## Results for films that contain nickel: work function and mean nearest-neighbour distance

Each of the 8 films that contain nickel in the table was calculated with PBE in Quantum ESPRESSO, and the columns give the resulting work function and mean nearest-neighbour distance.

```
crystal,crystal structure,film,work function (eV),mean nearest-neighbour distance (Å)
ZrNi(010),–,"10 Å, Zr at the surface",3.603,2.64
YNi(001),Pnma,5.5 Å,2.980,2.57
Ni2CuSn(001),Cmcm,4.3 Å,4.522,2.53
CoNiPt(010),Imm2,5.4 Å,4.963,2.51
Al3Ni2(0001),P-3m1,19.7 Å,4.245,2.44
NiSi2(111),fluorite,6.3 Å,4.555,2.33
NiSi(100),Pnma,13.0 Å,4.857,2.29
Ni2SiGe(010),P2_1/m,6.8 Å,4.611,2.28
```

Of all entries, CoNiPt(010) has the largest work function, 4.963 eV, and YNi(001) the smallest, 2.980 eV. As a tendency, mean nearest-neighbour distance and work function move in opposite directions across these crystals.

Against this tendency, CoNiPt(010) combines a larger mean nearest-neighbour distance than NiSi2(111) (2.51 Å against 2.33 Å) with a work function that is larger (4.963 eV against 4.555 eV). The mean work function is 4.674 eV among the 3 crystals that contain silicon and 4.063 eV among the others.